Computed elastic constant C12, minimum optical phonon frequency and longitudinal speed of sound of crystals that contain silver

The table below lists the elastic constant C12, minimum optical phonon frequency and longitudinal speed of sound of 18 crystals that contain silver, calculated with PET-OMAD-S in UPET.

```
crystal      structure  C12 (GPa)  min. optical phonon at Γ (cm⁻¹)  longitudinal speed of sound (km/s)
CuAgRu            I4mm        158                           110.38                                 4.8
AlAgPtRu         F-43m        182                           140.26                                 4.7
AgGaS2           I-42d         64                            35.23                                 4.5
Cu2AgPt           R-3m        125                            34.43                                 4.3
InAgS2           I-42d         56                            34.48                                 4.0
HfAg            P4/nmm        116                           117.89                                 3.9
NaAgCl2         P4/mmm         38                            51.71                                 3.9
CuAgHgSiSe4        I-4         56                            28.89                                 3.7
InAg6Sn         P4/mmm         95                            65.99                                 3.6
CuAgHgPbS4         I-4         55                            35.96                                 3.6
AlAgHg2Se4       I-42m         49                            21.27                                 3.4
InAgAu2           P3m1         90                            51.51                                 3.2
SrAg4SbAs          R3m         61                            50.26                                 3.1
AgInTe2            R3m         38                            24.67                                 3.0
AgPtBi2          P-3m1         68                            72.26                                 3.0
NaAg4Sb2          R-3m         58                            39.27                                 2.8
Ag2ICl            P3m1         32                            18.06                                 2.7
AgAuI2            P3m1         37                            16.94                                 2.6
```

AlAgPtRu has the highest elastic constant C12 in the table, 182 GPa, and Ag2ICl the lowest, 32 GPa. On the whole, the elastic constant C12 tends to be higher where the minimum optical phonon frequency is higher. Compare NaAgCl2 and Cu2AgPt: the minimum optical phonon frequency is higher for NaAgCl2 (51.71 cm⁻¹, against 34.43 cm⁻¹), but the elastic constant C12 is lower (38 GPa, against 125 GPa). Whether every one of these crystals can be made is not something these calculations can tell us, and a few exist only on paper.